# Films that contain gallium, minimum direct gap, ionisation energy and electron affinity

Below are 12 films that contain gallium with their minimum direct gap, ionisation energy and electron affinity. All values were calculated in GPAW at the revPBE level. Geometries: taken from a prior relaxation with PBE.

\begin{tabular}{lrrrrr}
\hline
crystal & crystal structure & film & minimum direct gap (eV) & ionisation energy (eV) & electron affinity (eV) \\
\hline
AlGa2N3(010) & Imm2 & 9.5 Å & 2.199 & 5.72 & 3.7 \\
GaInP2(11-20) & P3m1 & 4.0 Å & 2.072 & 5.60 & 3.6 \\
Al4Ga2As3P3(100) & – & 8 Å, P at the surface & 1.619 & 5.37 & 4.1 \\
GaPSe4(100) & I-4 & 6.0 Å & 1.606 & 5.36 & 3.8 \\
Ga2AsP(100) & – & 8 Å, As at the surface & 1.863 & 5.30 & 3.6 \\
Al2GaAs3(100) & – & 8 Å, As at the surface & 1.610 & 5.18 & 4.0 \\
GaInAsP(11-20) & R3m & 8.3 Å & 1.282 & 5.07 & 3.8 \\
Ga3As2P(100) & Imm2 & 6.0 Å & 0.922 & 5.00 & 4.6 \\
AlGaSbP(11-20) & P3m1 & 6.2 Å & 0.885 & 4.99 & 4.4 \\
GaInAsN(11-20) & P3m1 & 3.7 Å & 1.513 & 4.91 & 3.4 \\
GaAlSb2(11-20) & R3m & 4.4 Å & 1.517 & 4.72 & 3.5 \\
AlGaAsN(11-20) & R3m & 5.3 Å & 0.568 & 4.64 & 4.1 \\
\hline
\end{tabular}

Where the minimum direct gap is larger, the ionisation energy tends to be higher as well. GaAlSb2(11-20) goes against this: its minimum direct gap is larger than that of Ga3As2P(100) (1.517 eV against 0.922 eV), yet its ionisation energy of 4.72 eV is lower than the 5.00 eV of Ga3As2P(100). AlGa2N3(010) has the largest minimum direct gap, at 2.199 eV. AlGaAsN(11-20) has the smallest, at 0.568 eV.